### Computed values for crystals that contain oxygen: band gap and mean nearest-neighbour distance

The following data cover 9 crystals that contain oxygen. Their band gap and mean nearest-neighbour distance were calculated with LDA, using Quantum ESPRESSO.

| crystal | band gap (eV) | mean nearest-neighbour distance (Å) |
|---|---|---|
| VWO4 (Cmmm) | 0.00 | 1.9118 |
| WO2F (P4/mmm) | 0.00 | 1.9112 |
| Sr2ZrHfS4O2 (C2/m) | 0.79 | 2.3473 |
| SiSn3O8 (Immm) | 1.67 | 1.8878 |
| Zr2HfTiO8 (Immm) | 2.64 | 1.9919 |
| LaVO4 (I4_1/amd) | 3.00 | 1.8232 |
| ZrHf2Si2SnO12 (C2) | 3.82 | 1.7437 |
| ZrHfO4 (Pc) | 3.95 | 2.0515 |
| BaWO4 (I4_1/a) | 4.63 | 1.9354 |

The values of mean nearest-neighbour distance span the interval between ZrHf2Si2SnO12, with 1.7437 Å, and Sr2ZrHfS4O2, with 2.3473 Å. No clear pattern links the band gap to the mean nearest-neighbour distance in these data. Measured band gaps are usually larger than those calculated with LDA. Not all of the crystals considered here are necessarily obtainable in practice, as calculations of this kind cannot show that. Some are purely hypothetical.